Band gap, density, shear modulus and transverse speed of sound in a set of crystals that contain sulfur

This entry holds the band gap, density, shear modulus and transverse speed of sound of 18 crystals that contain sulfur, as calculated with PBEsol in GPAW 26.7.0.

```
crystal            band gap (eV)  density (g/cm³)  shear modulus (GPa)  transverse speed of sound (km/s)
AgAuS (Cmcm)                 0.4              9.3                 12.8                               1.2
CsKS (P4/nmm)                2.4              3.3                  7.8                               1.5
Cd4Te2SeS (P-42m)            0.4              5.7                 15.1                               1.6
Cd3HgS4 (P-43m)              0.6              5.6                 17.2                               1.8
SnSO (P2_13)                 0.2              5.9                 20.8                               1.9
Mg3Te2S (I-4m2)              2.0              3.4                 12.6                               1.9
VBS4 (I-4)                   0.5              2.7                 11.5                               2.1
Mg3TeSeS (Imm2)              1.9              3.2                 13.9                               2.1
SnPb3S4 (Pm-3m)              0.0              7.2                 32.1                               2.1
Sn4TeSeS6 (R3m)              0.2              4.9                 23.3                               2.2
Cd3SnS4 (Pm-3m)              0.0              5.9                 35.4                               2.4
Ba2TeS5 (Cmm2)               0.9              4.7                 28.2                               2.5
ZrS (rock salt)              0.0              6.0                 63.3                               3.3
Ga4SeC2S (I-4)               1.4              5.1                 60.2                               3.4
NaCrS2 (P-3m1)               0.9              3.3                 38.6                               3.4
NaLi5S3 (Imm2)               3.3              1.7                 24.7                               3.8
Li2S (P6_3/mmc)              2.9              1.6                 24.3                               3.9
Mg3ZnS2O2 (Cmmm)             2.2              3.5                 63.0                               4.2
```

Of all entries, Mg3ZnS2O2 shows the highest transverse speed of sound (4.2 km/s) and AgAuS the lowest (1.2 km/s). Broadly, a higher transverse speed of sound comes with a higher shear modulus in this table, although the pattern is not strict. Compare VBS4 and Cd4Te2SeS: transverse speed of sound 2.1 km/s and 1.6 km/s, shear modulus 11.5 GPa and 15.1 GPa. Here the crystal with the higher transverse speed of sound has the lower shear modulus, against the trend.